# Crystals with the fluorite structure compared by density of states near the Fermi level and Fermi velocity

For 19 crystals with the fluorite structure, the density of states near the Fermi level and Fermi velocity shown below come from calculations with WC, run in FLEUR. The atoms sit where a prior relaxation with PBEsol placed them. The mean atomic mass is not a result of the calculations. It follows directly from the chemical formula.

```
crystal  mean atomic mass (u)  DOS within 0.2 eV of the Fermi level (states/eV per atom)  mean Fermi velocity (×10⁵ m/s)
ScH2                       16                                                       0.24                            5.60
TiH2                       17                                                       0.57                            1.93
VH2                        18                                                       0.46                            3.53
CaSi2                      32                                                       0.42                            6.13
CoSi2                      38                                                       0.34                            7.62
RhO2                       45                                                       0.47                            4.54
LaH2                       47                                                       0.32                            5.08
MoSi2                      51                                                       0.78                            4.26
PrO2                       58                                                       2.43                            0.40
LuH2                       59                                                       0.19                            7.17
TaH2                       61                                                       0.36                            5.46
IrO2                       75                                                       0.46                            4.61
HfSi2                      78                                                       0.76                            5.20
CoMo2                      84                                                       1.30                            3.36
RhMo2                      98                                                       1.12                            3.73
IrMo2                     128                                                       0.99                            3.77
NiW2                      142                                                       1.21                            3.94
IrSn2                     143                                                       0.44                            7.58
PtSn2                     144                                                       0.35                            8.79
```

By and large, the higher the density of states near the Fermi level, the lower the Fermi velocity. Not every pair fits. With a density of states near the Fermi level of 1.21 states/eV per atom, NiW2 is ahead of TiH2 at 0.57 states/eV per atom, but its Fermi velocity of 3.94 ×10⁵ m/s is higher than the 1.93 ×10⁵ m/s of TiH2.

The comparison of IrSn2 with LaH2 runs against the trend as well. Although IrSn2 has the higher density of states near the Fermi level (0.44 states/eV per atom versus 0.32 states/eV per atom), the Fermi velocity of IrSn2, at 7.58 ×10⁵ m/s, is higher than the 5.08 ×10⁵ m/s found for LaH2. PtSn2 tops the list for Fermi velocity with 8.79 ×10⁵ m/s, while PrO2 comes last with 0.40 ×10⁵ m/s.